Calculated with r2SCAN in GPAW 26.7.0, the lattice parameter b and density of 17 crystals of space group P2/m that contain aluminium are summarized in the following table.

```
crystal      b (Å)  density (g/cm³)
AlCdS2Cl    3.4538            3.474
Al5Ni       2.8067            3.685
Y3Sc2AlN6   3.2785            5.163
Al8CoNi4Rh  4.0454            5.495
Al3Ni2Ag    2.8936            6.330
Al6Cu2Rh    4.2140            4.425
Al7Pt4Ir    4.3018            9.400
Al2RhRu     4.2263            8.042
Al3Cu2Ag    2.8238            6.096
Sc2AlIn3N6  3.1943            6.548
ScAl2InN4   3.0634            5.523
Al6Cu2Ir    4.2402            5.401
AlAg        2.8823            6.808
Al5Cd3      2.9954            5.220
TiAl        3.0966            3.852
AlWMo2      4.3959           10.767
AlCu        2.7501            5.667
```

The lattice parameter b and the density do not appear to be related in any systematic way here. The lattice parameter b hardly distinguishes Al7Pt4Ir (4.3018 Å) from Al6Cu2Ir (4.2402 Å), but the density does, at 9.400 g/cm³ and 5.401 g/cm³. Of all entries, AlWMo2 has the largest lattice parameter b (4.3959 Å) and AlCu the smallest (2.7501 Å). A mean lattice parameter b of 4.1619 Å is found for the 3 crystals that contain rhodium, and one of 3.2983 Å for all others.